For 6 crystals of space group Fmm2, the volume per atom and density listed here come from calculations with PET-OMAD-S, carried out in UPET. One column stands apart: the mean atomic mass is read off the formula, not obtained from the calculations.

```json
[
  {"crystal": "NbWMo", "volume per atom (Å³)": 16.111, "density (g/cm³)": 12.80, "mean atomic mass (u)": 124.23},
  {"crystal": "W2MoSi5Ge", "volume per atom (Å³)": 13.589, "density (g/cm³)": 9.19, "mean atomic mass (u)": 75.19},
  {"crystal": "Ga2Tl2Te3Se", "volume per atom (Å³)": 28.557, "density (g/cm³)": 7.34, "mean atomic mass (u)": 126.25},
  {"crystal": "Ba4Mg2In2Si3Ge", "volume per atom (Å³)": 29.762, "density (g/cm³)": 4.58, "mean atomic mass (u)": 82.04},
  {"crystal": "Rb2SnI3Br3", "volume per atom (Å³)": 37.916, "density (g/cm³)": 4.43, "mean atomic mass (u)": 101.12},
  {"crystal": "Na3As2PI2", "volume per atom (Å³)": 32.151, "density (g/cm³)": 3.25, "mean atomic mass (u)": 62.95}
]
```

- Of all the crystals listed, Rb2SnI3Br3 has the largest volume per atom, namely 37.916 Å³, and W2MoSi5Ge the smallest, namely 13.589 Å³.
- There is a general trend linking the two properties. Crystals whose volume per atom is larger mostly have a density that is lower.
- The trend does not always hold. NbWMo has a larger volume per atom than W2MoSi5Ge (16.111 Å³ against 13.589 Å³), yet its density is higher: 12.80 g/cm³ compared with 9.19 g/cm³.
- The atoms of NbWMo occupy more space than those of W2MoSi5Ge, yet NbWMo comes out denser. This is entirely down to the heavier atoms of NbWMo, which have a mean mass of 124.23 u as opposed to 75.19 u for W2MoSi5Ge.